### Calculated minimum direct gaps of crystals of two elements

We calculated the minimum direct gaps of 14 crystals of two elements with LDA, using Elk, and collected the results in the table below. The geometries come from an earlier relaxation with r2SCAN+D3(BJ). The mean atomic mass in the table comes straight from the formula, not from the calculations.

| crystal | structure | minimum direct gap (eV) | mean atomic mass (u) |
|---|---|---|---|
| BeS | wurtzite | 5.0 | 20.5 |
| LiCl | CsCl type | 4.9 | 21.2 |
| HBr | Cmc2_1 | 4.2 | 40.5 |
| HBr | I4mm | 3.8 | 40.5 |
| SiS2 | Ibam | 2.9 | 30.7 |
| ZrBr4 | P2/c | 2.7 | 82.2 |
| SiSe2 | Ibam | 1.8 | 62.0 |
| MoSe2 | P6_3/mmc | 1.4 | 84.6 |
| GeC | P6_3/mmc | 1.3 | 42.3 |
| GaSe | C2/m | 1.3 | 74.3 |
| SnS2 | R-3m | 1.1 | 60.9 |
| BaS2 | I4/mmm | 1.1 | 67.2 |
| CdSe | wurtzite | 0.4 | 95.7 |
| InSe | P-6m2 | 0.2 | 96.9 |

The minimum direct gap is largest for BeS (5.0 eV) and smallest for InSe (0.2 eV). On the whole, the mean atomic mass goes down as the minimum direct gap goes up: where the minimum direct gap is larger, the mean atomic mass is mostly lower. The trend does not hold for ZrBr4 and SnS2. The minimum direct gap is 2.7 eV for ZrBr4 and 1.1 eV for SnS2, while the mean atomic mass is 82.2 u for ZrBr4, which is higher than the 60.9 u of SnS2. The 5 crystals that contain selenium have a mean minimum direct gap of 1.0 eV, compared with 3.0 eV for the others.